**Minimum direct gap and ionisation energy of films that contain oxygen**

Listed: 15 films that contain oxygen, with their minimum direct gap and ionisation energy from LAK calculations in VASP. All structures were first relaxed with PBEsol.

\begin{tabular}{lrrrr}
\hline
crystal & crystal structure & film & minimum direct gap (eV) & ionisation energy (eV) \\
\hline
GeO2(001) & I4\_1/amd & 11.4 Å & 0.70 & 6.904 \\
CsSbO2(001) & C2/c & 9.4 Å & 2.78 & 4.551 \\
SnSiO4(010) & Cmmm & 9.7 Å & 2.06 & 7.292 \\
Al2O3(0001) & R-3c & 10.8 Å & 5.58 & 7.050 \\
AlGaO3(11-20) & R3c & 9.8 Å & 2.90 & 7.441 \\
InAgO2(11-20) & R-3m & 9.9 Å & 0.91 & 5.269 \\
SiO2(0001) & P3\_121 & 12.7 Å & 4.31 & 8.762 \\
Cd2As2O7(110) & C2/m & 16.4 Å & 2.81 & 7.637 \\
ZrHfO4(001) & P2\_1 & 10.5 Å & 2.55 & 4.043 \\
Ti5Se2O8(001) & – & 12 Å, Se at the surface & 0.77 & 6.406 \\
TiO2(001) & – & 12 Å, O at the surface & 2.26 & 6.505 \\
SrLaGaO4(100) & I4mm & 5.8 Å & 2.85 & 4.523 \\
Ge3Sn3S4O8(001) & – & 8 Å, S at the surface & 1.35 & 6.647 \\
MgO(11-20) & P6\_3/mmc & 8.7 Å & 3.57 & 5.644 \\
Ta2O5(010) & Cmmm & 19.5 Å & 2.46 & 5.894 \\
\hline
\end{tabular}

There is no clear relation between the minimum direct gap and the ionisation energy of these crystals. The largest minimum direct gap belongs to Al2O3(0001), at 5.58 eV. The smallest belongs to GeO2(001), at 0.70 eV.